**Calculated outward shift of the neighbours and maximum shift of a host atom of point defects in crystals that contain gallium**

Here are the outward shift of the neighbours and maximum shift of a host atom I calculated for 16 point defects in crystals that contain gallium, using LDA as implemented in CP2K 2026.2.

\begin{tabular}{lrrrr}
\hline
crystal & crystal structure & defect & mean outward shift of neighbours (Å) & max. shift of a host atom (Å) \\
\hline
GaInSe2 & P-6m2 & In vacancy, cell of 31 atoms & -0.78 & 1.326 \\
AlGa5Sb2As4 & Cm & As vacancy (site 2 of 4), cell of 23 atoms & -0.21 & 0.865 \\
Al3Ga4Sb7 & Cm & Sb vacancy (site 2 of 7), cell of 41 atoms & -0.43 & 0.816 \\
Ga5InSb4As2 & P3m1 & As vacancy (next to 1 Ga and 3 In), cell of 35 atoms & -0.49 & 0.526 \\
GaIn2Sb3 & P3m1 & In vacancy (site 1 of 2), cell of 23 atoms & -0.42 & 0.442 \\
GaIn3Sb4 & I-42m & Ga vacancy, cell of 39 atoms & -0.38 & 0.382 \\
GaAlSb2 & Pm & Sb-on-Ga antisite (site 2 of 3), cell of 24 atoms & 0.24 & 0.299 \\
AlGa2BAs4 & P3m1 & B-on-Ga antisite (site 1 of 2), cell of 32 atoms & -0.25 & 0.294 \\
AlGa2InO6 & Cm & O vacancy (next to 2 Al and 1 Ga), cell of 29 atoms & 0.07 & 0.280 \\
Ga3InTeSe3 & P3m1 & In-on-Te antisite, cell of 32 atoms & -0.18 & 0.184 \\
Al6GaSb2As5 & R3m & As-on-Sb antisite (next to 4 Al), cell of 42 atoms & -0.14 & 0.139 \\
AlGaIn2As4 & R3m & Ga-on-As antisite (next to 1 Al and 3 In), cell of 32 atoms & 0.00 & 0.134 \\
Ga2AsP & P-4m2 & Ga-on-P antisite, cell of 32 atoms & 0.07 & 0.079 \\
GaIn4AsP4 & R3m & As-on-P antisite (site 3 of 4), cell of 30 atoms & 0.06 & 0.065 \\
Al2GaInSb4 & I-42m & Ga-on-Al antisite, cell of 32 atoms & -0.01 & 0.009 \\
Ga3AlAs4 & P3m1 & Al-on-Ga antisite (site 1 of 3), cell of 32 atoms & 0.00 & 0.004 \\
\hline
\end{tabular}

The maximum shift of a host atom and the outward shift of the neighbours broadly run against each other here, so that a larger maximum shift of a host atom usually comes with a smaller outward shift of the neighbours. An example that does not follow the pattern is the Sb-on-Ga antisite in GaAlSb2, whose maximum shift of a host atom of 0.299 Å exceeds the 0.009 Å of the Ga-on-Al antisite in Al2GaInSb4, while the outward shift of the neighbours of the Sb-on-Ga antisite in GaAlSb2 (0.24 Å) is larger than that of the Ga-on-Al antisite in Al2GaInSb4 (-0.01 Å). A similar maximum shift of a host atom does not guarantee a similar outward shift of the neighbours: the Sb-on-Ga antisite in GaAlSb2 and the B-on-Ga antisite in AlGa2BAs4 have maximum shifts of a host atom of 0.299 Å and 0.294 Å but outward shifts of the neighbours of 0.24 Å and -0.25 Å.